The following 15 crystals of space group P3m1 are listed with their density and volume per atom, as calculated in SIESTA with vdW-DF.

```
crystal,density (g/cm³),volume per atom (Å³)
AlBN2,3.2,8.5
MgCdS2,3.3,25.4
RbNaGeF6,3.3,16.4
RbKGeF6,3.5,16.3
MgCdSeS,3.7,27.5
MgCdSe2,4.2,29.3
MoSi2C3,4.4,11.7
ZnCdSeS,4.6,25.8
ZrNbN2,6.0,14.8
GaInN2,6.0,14.7
CdHgSeS,6.1,29.1
WSi2C3,6.5,11.7
ZnHg3Se2S2,6.7,27.7
Zr2Nb4C3N3,7.4,11.9
Nb4Mo2C3N3,8.0,11.1
```

For these crystals, volume per atom and density are not related in any evident way. Mean atomic mass (u) over volume per atom (Å³) gives density. A factor of 1.6605 converts the result to g/cm³.